# A comparison of crystals of space group P-4m2 by density, formation energy and volume per atom

For this report I calculated the density, formation energy and volume per atom of 12 crystals of space group P-4m2 with SevenNet-l3i5, using SevenNet 0.13.0, and the results are collected in the table. Unlike the other columns, the mean atomic mass comes from the formula and not from the calculations.

```json
[
  {"crystal": "Li4Ti2SiSnO10", "density (g/cm³)": 3.5, "mean atomic mass (u)": 24, "formation energy (eV/atom)": -2.446, "volume per atom (Å³)": 11.44},
  {"crystal": "InAlSb2", "density (g/cm³)": 4.8, "mean atomic mass (u)": 96, "formation energy (eV/atom)": -0.140, "volume per atom (Å³)": 33.21},
  {"crystal": "In3AgAs2Se2", "density (g/cm³)": 5.4, "mean atomic mass (u)": 95, "formation energy (eV/atom)": -0.336, "volume per atom (Å³)": 29.34},
  {"crystal": "ZrGeO4", "density (g/cm³)": 5.7, "mean atomic mass (u)": 38, "formation energy (eV/atom)": -2.224, "volume per atom (Å³)": 11.16},
  {"crystal": "Zn5CdO6", "density (g/cm³)": 5.7, "mean atomic mass (u)": 45, "formation energy (eV/atom)": -1.351, "volume per atom (Å³)": 13.08},
  {"crystal": "Zr4Ni3P8", "density (g/cm³)": 5.7, "mean atomic mass (u)": 53, "formation energy (eV/atom)": -0.982, "volume per atom (Å³)": 15.26},
  {"crystal": "Ge3Pb", "density (g/cm³)": 6.2, "mean atomic mass (u)": 106, "formation energy (eV/atom)": 0.147, "volume per atom (Å³)": 28.33},
  {"crystal": "LuNbO4", "density (g/cm³)": 8.1, "mean atomic mass (u)": 55, "formation energy (eV/atom)": -2.925, "volume per atom (Å³)": 11.31},
  {"crystal": "ZrHf2SnO8", "density (g/cm³)": 8.3, "mean atomic mass (u)": 58, "formation energy (eV/atom)": -2.943, "volume per atom (Å³)": 11.63},
  {"crystal": "NbMnCo3Cu3", "density (g/cm³)": 8.8, "mean atomic mass (u)": 64, "formation energy (eV/atom)": 0.038, "volume per atom (Å³)": 12.15},
  {"crystal": "Co3Ni3Ru2", "density (g/cm³)": 10.1, "mean atomic mass (u)": 69, "formation energy (eV/atom)": 0.114, "volume per atom (Å³)": 11.44},
  {"crystal": "NiPd2IrGe2", "density (g/cm³)": 11.2, "mean atomic mass (u)": 102, "formation energy (eV/atom)": -0.389, "volume per atom (Å³)": 15.01}
]
```

Crystals with a higher mean atomic mass mostly have a higher formation energy as well, though this is a tendency and not a strict rule. I noticed at least one case that does not fit. With 58 u, the mean atomic mass of ZrHf2SnO8 is higher than the 38 u of ZrGeO4, but the formation energy of ZrHf2SnO8 is lower, at −2.943 eV/atom against −2.224 eV/atom.

I should point out that these calculations cannot tell whether every one of these crystals can be made. Some of them exist only on paper.